The effective electron mass, band gap and effective hole mass of 14 crystals of three elements are given in the table below. None of these values is measured: each was calculated with mBJ in VASP. All structures had first been relaxed with PBEsol, and these relaxed structures were then used for the calculations.

```
crystal           electron mass (mₑ)  band gap (eV)  hole mass (mₑ)
Al2InF9 (P4/mmm)                0.77           8.33            3.81
GaAl3N4 (P3m1)                  0.32           4.39            0.80
HfGeO4 (Cmmm)                   0.43           3.50            1.93
Al3Ga4N7 (R3m)                  0.29           3.43            0.78
GeSnO4 (Pmn2_1)                 0.27           2.75            1.85
MgCdTe2 (P-4m2)                 0.20           2.51            0.42
Al3As2P (P3m1)                  0.36           2.12            0.35
Sc2SeO2 (I4/mmm)                8.00           2.01            0.55
LiBeP (P4/nmm)                  0.35           1.84            0.41
Pb2OF5 (C2/m)                   0.52           1.53            1.60
InBN2 (P3m1)                    0.26           1.53            0.58
B8P7N (P3m1)                    0.60           1.48            0.40
ScAgSe2 (R3m)                   0.76           1.43            0.45
Cd2HgSe3 (I-4m2)                0.13           1.22            0.30
```

Of the crystals in the table, Al2InF9 has the largest band gap (8.33 eV) and Cd2HgSe3 has the smallest band gap (1.22 eV). In most cases a larger effective hole mass goes with a larger band gap.

One exception concerns Pb2OF5 and MgCdTe2. The effective hole mass is larger for Pb2OF5 (1.60 mₑ) than for MgCdTe2 (0.42 mₑ), while the band gap of Pb2OF5, at 1.53 eV, is smaller than that of MgCdTe2, at 2.51 eV. If the table is split into the 4 crystals that contain aluminium and the remainder, the mean band gap is 4.57 eV for the first group and 1.98 eV for the second.